Listed below are 7 crystals of two elements with their density of states at the Fermi level and Fermi velocity, as obtained from PBEsol calculations in FLEUR MaX-R8.1. Lattice parameters and atomic positions come from an earlier relaxation with PBE.

\begin{tabular}{lrr}
\hline
crystal & DOS at the Fermi level (states/eV per atom) & mean Fermi velocity (×10⁵ m/s) \\
\hline
InPb (R-3m) & 0.467 & 11.9 \\
AlAg (Pmmn) & 0.230 & 9.4 \\
NbC (rock salt) & 0.373 & 8.0 \\
NiSi2 (fluorite) & 0.305 & 6.8 \\
NiSi2 (I4/mmm) & 0.565 & 6.3 \\
Ag2O (CdI2 type) & 0.684 & 3.6 \\
ZrN (WC type) & 0.908 & 2.8 \\
\hline
\end{tabular}

The Fermi velocity is highest for InPb (11.9 ×10⁵ m/s) and lowest for ZrN (2.8 ×10⁵ m/s). The table shows a tendency for the Fermi velocity to be lower in crystals whose density of states at the Fermi level is higher. An exception is InPb: its density of states at the Fermi level is higher than that of NiSi2 (fluorite) (0.467 states/eV per atom against 0.305 states/eV per atom), but its Fermi velocity is higher (11.9 ×10⁵ m/s against 6.8 ×10⁵ m/s).